### Table of ionisation energy, band gap and electron affinity for films with (001) faces

The table below gives the ionisation energy, band gap and electron affinity of 16 films with (001) faces. I calculated all values with HSE06 in VASP. Before these calculations, I relaxed the crystal structures with PBEsol.

```
crystal       crystal structure                     film  ionisation energy (eV)  band gap (eV)  electron affinity (eV)
ZrGeO4(001)              I4_1/a                    5.3 Å                    8.58           5.39                   3.195
HfTiO4(001)                   –    7 Å, O at the surface                    8.23           4.70                   3.528
KAuCl2(001)                   –  12 Å, Au at the surface                    7.55           2.05                   5.495
KCl(001)              rock salt                    6.2 Å                    7.21           6.15                   1.061
GeSnO4(001)             P-42_1m                   18.3 Å                    7.07           1.76                   5.309
LiGaO2(001)            I4_1/amd                    8.5 Å                    6.73           3.16                   3.571
MnWO4(001)                 P2/c                    7.5 Å                    6.63           2.57                   4.062
CuAgCl2(001)                  –  11 Å, Cu at the surface                    6.51           2.38                   4.137
MgO(001)              rock salt                   16.8 Å                    6.38           5.03                   1.352
HfO2(001)                rutile                    8.0 Å                    6.27           4.55                   1.717
CsI(001)              rock salt                   11.4 Å                    6.15           4.90                   1.248
CdS(001)              rock salt                   10.8 Å                    5.70           1.32                   4.372
Si(001)                 diamond         12.2 Å, H-capped                    5.38           1.76                   3.627
PbTe(001)             rock salt                   16.1 Å                    4.77           1.17                   3.598
PbS(001)              rock salt                   17.7 Å                    4.69           1.46                   3.233
Ba5P4(001)                 Pnma                    8.4 Å                    2.45           1.24                   1.207
```

Crystals with a larger band gap mostly have a higher ionisation energy as well. The tendency does not hold for MgO(001) and KAuCl2(001). The band gap is 5.03 eV for MgO(001) and 2.05 eV for KAuCl2(001), so it is larger for MgO(001), whereas the ionisation energy of MgO(001) (6.38 eV) is lower than that of KAuCl2(001) (7.55 eV). The 7 crystals that contain oxygen have a mean ionisation energy of 7.13 eV, and the others one of 5.60 eV.